Here we compare volume per atom and density for 13 crystals that contain sulfur. The values come from calculations with r2SCAN, run in the unnamed plane-wave code. Mean atomic mass needs no calculation. The formula alone gives it.

```
crystal        structure  volume per atom (Å³)  density (g/cm³)  mean atomic mass (u)
Ba2HfS4           I4/mmm                27.619            4.994                    83
Zn4Cd8Te4SeS7         P1                26.558            5.144                    82
W3MoS12               P4                25.173            4.255                    65
GeSnSeS              R3m                24.804            5.061                    76
In4SeS5               C2                22.872            5.072                    70
Ag3SbS3              R3c                22.792            5.636                    77
Zn3CdSeS3             Cm                21.745            4.617                    60
BaSrNi2S6          P-3m1                21.030            4.222                    53
TiW2SnS8            C2/m                20.833            5.252                    66
TiS2            P4_2/mnm                19.626            3.158                    37
BaSnSO2           P4/mmm                17.857            5.953                    64
CoSbS             Pmn2_1                17.021            6.918                    71
ScBSO2                Cc                12.450            3.196                    24
```

In most cases, the volume per atom is larger when the mean atomic mass is higher. This is a tendency, not a law. Not every crystal fits. CoSbS has a higher mean atomic mass than Zn3CdSeS3 (71 u against 60 u), but a smaller volume per atom (17.021 Å³ against 21.745 Å³).